The table below lists 6 zirconium-doped crystals. For each crystal it gives the change in volume per atom, distance to the site's neighbours and density of states near the Fermi level. All values were calculated with PBEsol in VASP.

```
crystal  crystal structure                                                             defect  change in volume (%)  mean distance to neighbours (Å)  DOS within 0.4 eV of the Fermi level (states/eV per atom)
CaPt5               P6/mmm                                         Zr-doped, cell of 36 atoms                -0.404                           3.3214                                                        0.7
TiNbO4                Pmma                                         Zr-doped, cell of 24 atoms                 3.094                           2.0230                                                        0.6
LuCu5                I-4m2  Zr-doped, −2% biaxial strain in the (001) plane, cell of 24 atoms                -0.604                           2.8384                                                        0.5
TiNbC2                R-3m                                         Zr-doped, cell of 28 atoms                 1.976                           2.2462                                                        0.3
YC2                 I4/mmm                                         Zr-doped, cell of 24 atoms                -2.486                           2.5053                                                        0.3
LaB6                 Pm-3m                                         Zr-doped, cell of 56 atoms                -0.344                           3.0799                                                        0.1
```

Sorting the crystals by change in volume per atom does not sort them by density of states near the Fermi level. No clear link between the two appears here.